Computed mean nearest-neighbour distance, surface energy and work function across films with (311) faces

We report the mean nearest-neighbour distance, surface energy and work function of 18 films with (311) faces, calculated at the r2SCAN level with the unnamed plane-wave code.

| crystal | crystal structure | film | mean nearest-neighbour distance (Å) | surface energy (J/m²) | work function (eV) |
|---|---|---|---|---|---|
| GaFe3(311) | Cu3Au type | 5.4 Å | 2.4775 | 2.271 | 4.3 |
| Fe3Pt(311) | Cu3Au type | 5.5 Å | 2.5175 | 2.261 | 4.3 |
| Ni3Ge(311) | Cu3Au type | 5.3 Å | 2.3741 | 2.216 | 4.6 |
| ThB6(311) | Pm-3m | 3.7 Å | 1.8107 | 2.258 | 3.9 |
| Cu3Pd(311) | Cu3Au type | 6.6 Å | 2.4945 | 1.827 | 4.7 |
| Mg2Ge(311) | antifluorite | 13.4 Å | 2.6434 | 1.304 | 3.9 |
| Mg2Si(311) | antifluorite | 5.7 Å | 2.5256 | 1.320 | 4.4 |
| LiAl3(311) | Cu3Au type | 12.1 Å | 2.7498 | 1.017 | 4.0 |
| VIr3(311) | Cu3Au type | 4.6 Å | 2.5136 | 3.220 | 5.0 |
| Al2Pt(311) | antifluorite | 3.6 Å | 2.4038 | 1.816 | 4.3 |
| FeNi3(311) | Cu3Au type | 4.2 Å | 2.3411 | 2.633 | 4.6 |
| InPt3(311) | Cu3Au type | 7.2 Å | 2.7165 | 1.741 | 4.9 |
| Cu(311) | fcc | 10.7 Å | 2.4769 | 1.831 | 4.5 |
| Pd3Sn(311) | Cu3Au type | 6.0 Å | 2.6977 | 1.503 | 4.5 |
| Ni3Si(311) | Cu3Au type | 7.3 Å | 2.3219 | 2.534 | 4.7 |
| MnNi3(311) | Cu3Au type | 5.3 Å | 2.4201 | 2.532 | 4.3 |
| CuAu3(311) | Cu3Au type | 4.8 Å | 2.5898 | 1.085 | 5.1 |
| Co3Rh(311) | Cu3Au type | 5.4 Å | 2.4312 | 2.488 | 4.5 |

A larger mean nearest-neighbour distance mostly goes with a lower surface energy, though not in every case. An exception is VIr3(311), whose mean nearest-neighbour distance of 2.5136 Å exceeds that of Ni3Ge(311) (2.3741 Å), yet whose surface energy (3.220 J/m²) is higher than that of Ni3Ge(311) (2.216 J/m²). For GaFe3(311) and VIr3(311), the mean nearest-neighbour distances almost coincide at 2.4775 Å and 2.5136 Å, while the surface energies are 2.271 J/m² and 3.220 J/m². A mean surface energy of 2.479 J/m² is found for the 4 crystals that contain nickel. The remaining crystals average 1.853 J/m². Across the set, surface energy spans 1.017 J/m² (LiAl3(311)) to 3.220 J/m² (VIr3(311)).